# Calculated density and volume per atom for a set of crystals of space group P6/mmm

Tabulated are calculated density and volume per atom (SevenNet-l3i5, SevenNet 0.13.0) for 13 crystals of space group P6/mmm.

```
crystal   density (g/cm³)  volume per atom (Å³)
SrAu2                10.1                 26.28
CaSi2                 2.6                 20.79
LaNi3Pb2             10.2                 19.74
LaZn3Si2              5.9                 18.47
AgRu3Si2              8.2                 15.86
CsW3O9                7.2                 14.74
LaNi5                 8.4                 14.24
ReSeO6                5.3                 14.18
YNi5                  7.8                 13.58
ScNi5                 7.3                 12.81
LuYRu6C4             10.1                 12.54
LuB2                  9.6                 11.28
VB2                   5.1                  7.86
```

Here the density does not follow the volume per atom in any evident way. Density is the mean atomic mass divided by the volume per atom. With mass in u and volume in Å³, multiplying by 1.6605 gives g/cm³. LaNi5 and ReSeO6 have nearly the same volume per atom (14.24 Å³ and 14.18 Å³) but clearly different densities (8.4 g/cm³ and 5.3 g/cm³). The volume per atom is largest for SrAu2, at 26.28 Å³, and smallest for VB2, at 7.86 Å³. Replacing one element by its heavier group neighbours raises the volume per atom each time: ScNi5 12.81 Å³, YNi5 13.58 Å³, LaNi5 14.24 Å³.